For 14 films with (100) faces, the mean nearest-neighbour distance and surface energy were computed with PET-MAD-S 1.6 in UPET, and the results appear in the table.

| crystal | crystal structure | film | mean nearest-neighbour distance (Å) | surface energy (J/m²) |
|---|---|---|---|---|
| OsB2(100) | Pmmn | 8.6 Å | 1.895 | 2.71 |
| TaRuN(100) | P4/nmm | 6.0 Å | 2.089 | 2.99 |
| TaNbC2(100) | C2/m | 9.0 Å | 2.136 | 1.47 |
| BeAg2SnS4(100) | I-4 | 11.3 Å | 2.225 | 0.78 |
| Co2NiSi6(100) | I4/mmm | 5.6 Å | 2.277 | 1.78 |
| TiPtSi2(100) | Pmn2_1 | 3.6 Å | 2.386 | 1.41 |
| TaNbAsP(100) | Imm2 | 11.8 Å | 2.503 | 2.50 |
| Al3Cu2Ir(100) | Cmmm | 4.2 Å | 2.532 | 1.47 |
| BaAgRhAs2(100) | I-4m2 | 4.4 Å | 2.588 | 0.58 |
| HgCdSe2(100) | Pmn2_1 | 11.0 Å | 2.619 | 0.25 |
| Rh2IrSn(100) | I4/mmm | 5.9 Å | 2.686 | 1.85 |
| Ga2InSb3(100) | I-4m2 | 6.6 Å | 2.686 | 0.54 |
| TaNbTe8(100) | P422 | 6.6 Å | 2.819 | 0.08 |
| K5Ba2Sb3(100) | I4/mmm | 5.8 Å | 3.471 | 0.27 |

Where the surface energy was higher, the mean nearest-neighbour distance was usually smaller. A counterexample came from Rh2IrSn(100) and BeAg2SnS4(100): with 1.85 J/m² the surface energy of Rh2IrSn(100) was higher than the 0.78 J/m² of BeAg2SnS4(100), but its mean nearest-neighbour distance of 2.686 Å was larger than 2.225 Å.